We calculated the Debye temperature, density, formation energy and effective electron mass of 12 crystals that contain barium with LDA, using GPAW, and collect the values below.

```
crystal,structure,elastic Debye temperature (K),density (g/cm³),formation energy (eV/atom),electron mass (mₑ)
BaCaPt3O8,R3m,302.22,8.284,-1.621,1.9
BaTiO3,cubic perovskite,636.92,6.301,-3.479,0.5
Ba2SnS3,P-3m1,259.04,4.750,-1.610,0.3
Ba2PI,R-3m,186.40,4.765,-1.598,0.4
BaTiO3,R3m,486.76,6.250,-3.481,0.8
Ba2ZrTiO6,Fm-3m,587.57,6.421,-3.586,0.6
BaZrO3,cubic perovskite,551.34,6.470,-3.684,0.5
Ba2ZrPbO6,P4/mmm,459.95,7.607,-2.868,0.3
BaW2PbO8,I-4,245.26,7.798,-2.592,1.0
BaLiBi,P6_3/mmc,207.72,6.271,-0.908,0.3
BaClF,P4/nmm,255.53,4.884,-3.515,0.5
BaSrZrTiO6,F-43m,602.66,5.941,-3.582,0.6
```

The table shows a tendency for the formation energy to drop as the Debye temperature rises. Compare BaTiO3 (cubic perovskite) and BaZrO3: the Debye temperature is 636.92 K for BaTiO3 (cubic perovskite) and 551.34 K for BaZrO3, while the formation energy is −3.479 eV/atom and −3.684 eV/atom. Against the tendency, the formation energy of BaTiO3 (cubic perovskite) is higher.

BaTiO3 (cubic perovskite) reaches the highest Debye temperature in the table (636.92 K), while Ba2PI has the lowest (186.40 K). Crystals that contain titanium (4 in the table) reach a mean Debye temperature of 578.48 K, compared with 308.43 K for the rest. The Debye temperature barely separates Ba2SnS3 (259.04 K) from BaClF (255.53 K), while the formation energy does: −1.610 eV/atom against −3.515 eV/atom.

LDA usually gives volumes slightly smaller than measured, and so densities slightly too high.